The table lists the maximum atomic spin moment and maximum gap near the Fermi level of 6 point defects in crystals that contain nitrogen, calculated with PBE in Quantum ESPRESSO 7.5. Before these runs, PBEsol relaxes each crystal structure.

```
crystal	crystal structure	defect	max. spin moment of an atom (μB)	max. gap near the Fermi level (eV)
CsCSN	Pnma	25% B	0.25	3.692
BN	Cmc2_1	H interstitial, +1.6% biaxial strain in the (11-20) plane, cell of 33 atoms	0.15	2.866
Si5GeN8	I-4	C-doped, cell of 28 atoms	0.38	2.133
Si3N4	P6_3/m	S-doped, cell of 28 atoms	0.07	1.809
AlN	wurtzite	Sn-doped, cell of 48 atoms	0.14	3.102
BaCSNCl	P2_1/m	25% As	0.20	1.371
```

The maximum gap near the Fermi level ranges from 1.371 eV for BaCSNCl with 25% As up to 3.692 eV for CsCSN with 25% B. We see no clear trend linking the maximum atomic spin moment to the maximum gap near the Fermi level in these data.